## The Grüneisen parameter and Debye temperature of crystals that contain boron

Using PET-OMAD-S calculations run in UPET, the Grüneisen parameter and Debye temperature were determined for 10 crystals that contain boron. The results are shown below.

```
crystal   structure  Grüneisen parameter at 300 K  elastic Debye temperature (K)
GaBP2          P3m1                         0.334                         550.17
Ti2VB6         R-3m                         1.256                        1161.43
TiB            Pnma                         1.272                         885.37
HfTi3B8      P6/mmm                         1.361                         949.11
Ti2TaB6        R-3m                         1.487                         904.66
Zr2TiB6        R-3m                         1.503                         939.35
Ti2NbB6        R-3m                         1.535                        1033.55
TiTa2B6        R-3m                         1.698                         736.70
TiV2B6         R-3m                         1.706                        1114.93
LaNi2B2C     I4/mmm                         2.214                         405.17
```

Comparing the Grüneisen parameter with the Debye temperature across the table reveals no clear trend. The two ends of the range in Grüneisen parameter are marked by LaNi2B2C, with 2.214, and by GaBP2, with 0.334.